### Calculated formation energy and density of states near the Fermi level of crystals of space group P6_3/mmc

For 7 crystals of space group P6_3/mmc, the formation energy and density of states near the Fermi level were calculated with PBEsol using VASP and are given below. The mean atomic mass follows from the composition and is therefore not a calculated result.

```
crystal,mean atomic mass (u),formation energy (eV/atom),DOS within 0.2 eV of the Fermi level (states/eV per atom)
TaPbTe3,154.19,-0.08,0.585
LaTiPb,131.33,-0.20,1.128
TiCuSb,77.72,-0.22,1.123
Ni2Ge,63.34,-0.34,0.597
Ti2GeC,45.09,-0.91,0.390
VBeN2,21.99,-0.94,0.440
ScTaP2,71.96,-1.15,0.131
```

Among the crystals listed, LaTiPb has the highest density of states near the Fermi level, at 1.128 states/eV per atom, and ScTaP2 the lowest, at 0.131 states/eV per atom. Crystals with a higher density of states near the Fermi level tend to have a higher formation energy as well. One departure is seen for TiCuSb, whose density of states near the Fermi level of 1.123 states/eV per atom is higher than the 0.585 states/eV per atom of TaPbTe3, while its formation energy of -0.22 eV/atom is lower than the -0.08 eV/atom of TaPbTe3. Averaged over the 3 crystals that contain titanium, the density of states near the Fermi level is 0.880 states/eV per atom, compared with 0.438 states/eV per atom for the rest of the table.